### Crystals of space group P3m1 that contain selenium, formation energy and volume per atom

I ran r2SCAN calculations in VASP for 13 crystals of space group P3m1 that contain selenium, and the table collects their formation energy and volume per atom. The mean atomic mass column comes from the chemical formula alone.

| crystal | mean atomic mass (u) | formation energy (eV/atom) | volume per atom (Å³) |
|---|---|---|---|
| YAgSe2 | 88.7 | -1.426 | 26.4 |
| Mg3Cd3SeS5 | 54.1 | -1.199 | 24.6 |
| Zn4SeS3 | 54.6 | -0.937 | 20.3 |
| ZnCdSe2 | 83.9 | -0.769 | 25.8 |
| ZnCd3Se2S2 | 78.1 | -0.763 | 25.6 |
| Mn4Hg2SeS5 | 71.7 | -0.760 | 24.1 |
| ZnCd7Se8 | 92.8 | -0.751 | 28.1 |
| Zn5SnTeSe5 | 80.7 | -0.517 | 25.9 |
| ZnSnPbSe3 | 104.7 | -0.492 | 32.4 |
| MgCu5Se3S3 | 56.3 | -0.428 | 19.5 |
| ZnHg2Se3 | 117.2 | -0.412 | 27.3 |
| Hg6SeS5 | 120.2 | -0.196 | 26.8 |
| Zn3SiSe | 60.6 | -0.006 | 20.4 |

Sorting by mean atomic mass puts the crystals roughly, but not exactly, in order of rising volume per atom. MgCu5Se3S3 does not fit the trend. Compared with Mg3Cd3SeS5, its mean atomic mass is higher (56.3 u against 54.1 u), while its volume per atom is smaller (19.5 Å³ against 24.6 Å³). Volume per atom ranges from 19.5 Å³ for MgCu5Se3S3 up to 32.4 Å³ for ZnSnPbSe3.